Below, 8 point defects in crystals that contain silicon are compared by their distance to the site's neighbours and change in volume per atom, each calculated with PBEsol as implemented in VASP.

| crystal | crystal structure | defect | mean distance to neighbours (Å) | change in volume (%) |
|---|---|---|---|---|
| Zr4Co7Si6 | Im-3m | Hf-doped, cell of 34 atoms | 2.7264 | −0.217 |
| NiPdSiGe | Pmm2 | 12.5% Cu | 2.6447 | 0.626 |
| Ni7Si4 | P-6m2 | 8.33% Ga | 2.4697 | 0.761 |
| Si | R-3m | 12.5% P, −2% biaxial strain in the (111) plane | 2.3270 | −0.880 |
| Si13Ge | Cm | 7.69% P | 2.3155 | −1.845 |
| Si2GeC2 | R3m | 25% In | 2.1268 | 10.266 |
| YNbSi2O8 | I-4 | N-doped, cell of 24 atoms | 1.7445 | 0.842 |
| SiO2 | P1 | B-doped, cell of 24 atoms | 1.4631 | −7.707 |

Of all entries, Si2GeC2 with 25% In shows the largest change in volume per atom, 10.266 %, and B-doped SiO2 the smallest, −7.707 %. We find no consistent pattern linking the distance to the site's neighbours to the change in volume per atom in this table. On average, the change in volume per atom comes to 3.016 % for the 3 crystals that contain germanium and to −1.440 % for the others.